## Density and volume per atom across a set of crystals of four elements

For 10 crystals of four elements the table gives density and volume per atom. The numbers were calculated with PBEsol, run in VASP.

| crystal | density (g/cm³) | volume per atom (Å³) |
|---|---|---|
| MnFeCo2Ni4 (Pmm2) | 9.1 | 10.6 |
| TaNb2CN2 (I4mm) | 10.5 | 10.7 |
| Ni3PdSi2Ge2 (Pm) | 7.6 | 13.2 |
| Li2TaNbO6 (Amm2) | 4.6 | 13.9 |
| HfNiRuSi2 (Cccm) | 9.2 | 14.2 |
| NbAl4Ag2Mo (Pmm2) | 6.7 | 15.9 |
| Ge4SnTe4Se (R3m) | 6.3 | 26.2 |
| MgCd3Te2S2 (R3m) | 4.9 | 28.9 |
| AlIn2Sb2As (Imm2) | 5.2 | 30.4 |
| K2InAgBr6 (Fm-3m) | 4.1 | 31.7 |

The highest density belongs to TaNb2CN2, at 10.5 g/cm³, and the lowest density to K2InAgBr6, at 4.1 g/cm³. On the whole, the crystals with a higher density are the ones with a smaller volume per atom. Take Ge4SnTe4Se and Li2TaNbO6: the density is higher for Ge4SnTe4Se (6.3 g/cm³ against 4.6 g/cm³), but the volume per atom is larger (26.2 Å³ against 13.9 Å³). Take the ratio that defines density, mean atomic mass over volume per atom. Ge4SnTe4Se has the larger volume, but its mean atomic mass is 100 u, against 38 u for Li2TaNbO6. That is why Ge4SnTe4Se comes out as the denser crystal.

Keep in mind that these calculations say nothing about whether each crystal can be made. Some are known only on paper.